The table lists mean nearest-neighbour distance and density for 17 crystals of space group Cmm2. All values were calculated with PET-OMat-S in UPET 0.3.1.

| crystal | mean nearest-neighbour distance (Å) | density (g/cm³) |
|---|---|---|
| Ni3Rh5 | 2.58 | 11.062 |
| TaNbW2Si8 | 2.65 | 8.422 |
| NbWMo2 | 2.73 | 11.831 |
| Al5Cu4Ir3 | 2.43 | 9.538 |
| Cu8Te3SeS4 | 2.39 | 6.174 |
| Mg3Zn2BeCd2S8 | 2.35 | 3.306 |
| TiTa3Mo4 | 2.72 | 12.069 |
| TaAgW2 | 2.75 | 16.065 |
| HfTiV2O8 | 1.96 | 5.747 |
| Al5Cu4Ag3 | 2.56 | 6.377 |
| KEuCu5Pd5 | 2.63 | 8.256 |
| Al2Ga2SbAs3 | 2.52 | 4.441 |
| NbMo | 2.75 | 9.246 |
| Nb2IrWO8 | 2.03 | 7.949 |
| TaAg3Te2S2 | 2.51 | 5.538 |
| NiCu3Se2S2 | 2.28 | 4.957 |
| LaGa4In2 | 2.73 | 6.596 |

TaAgW2 has the highest density in the table, at 16.065 g/cm³. Mg3Zn2BeCd2S8 has the lowest, at 3.306 g/cm³. Where the density is higher, the mean nearest-neighbour distance is usually larger as well. The trend is not followed by Nb2IrWO8 and Al2Ga2SbAs3. The density of Nb2IrWO8 is higher (7.949 g/cm³, against 4.441 g/cm³ for Al2Ga2SbAs3), while the mean nearest-neighbour distance of Nb2IrWO8, at 2.03 Å, is smaller than the 2.52 Å of Al2Ga2SbAs3. The mean density is 4.994 g/cm³ for the 4 crystals that contain sulfur and 9.046 g/cm³ for all others.